For 14 crystals that contain selenium, formation energies were calculated with PBEsol in Quantum ESPRESSO 7.5 and are given in the table. The mean atomic mass needed no calculation beyond the formula.

| crystal | structure | mean atomic mass (u) | formation energy (eV/atom) |
|---|---|---|---|
| Hg6Te5Se | Cm | 160.0 | -0.1305 |
| HgPbSe2 | P-4m2 | 141.4 | -0.1945 |
| Bi4Se3 | R-3m | 153.3 | -0.2648 |
| Ge3SnSe4 | Cm | 81.6 | -0.2882 |
| PdTeSe | P3m1 | 104.3 | -0.3275 |
| Zn2Pb3SeS4 | R3m | 96.0 | -0.4800 |
| Cd7HgSe8 | P3m1 | 101.2 | -0.5084 |
| Pb2SeS | Imma | 131.4 | -0.5450 |
| VTl3SeS3 | R3m | 104.9 | -0.5663 |
| Na3SbSe4 | I-43m | 63.3 | -0.6982 |
| Mg4Te3Se | R3m | 69.9 | -0.9015 |
| Sr3GeSe4 | Pm-3m | 81.4 | -1.5408 |
| Y4Se3 | R-3m | 84.6 | -1.5853 |
| Y2MgSe4 | spinel | 74.0 | -1.6952 |

In most pairs of crystals, the one with the higher formation energy also had the higher mean atomic mass. The comparison of Ge3SnSe4 with VTl3SeS3 ran the other way. With -0.2882 eV/atom against -0.5663 eV/atom, Ge3SnSe4 had the higher formation energy, yet its mean atomic mass of 81.6 u was lower than the 104.9 u of VTl3SeS3.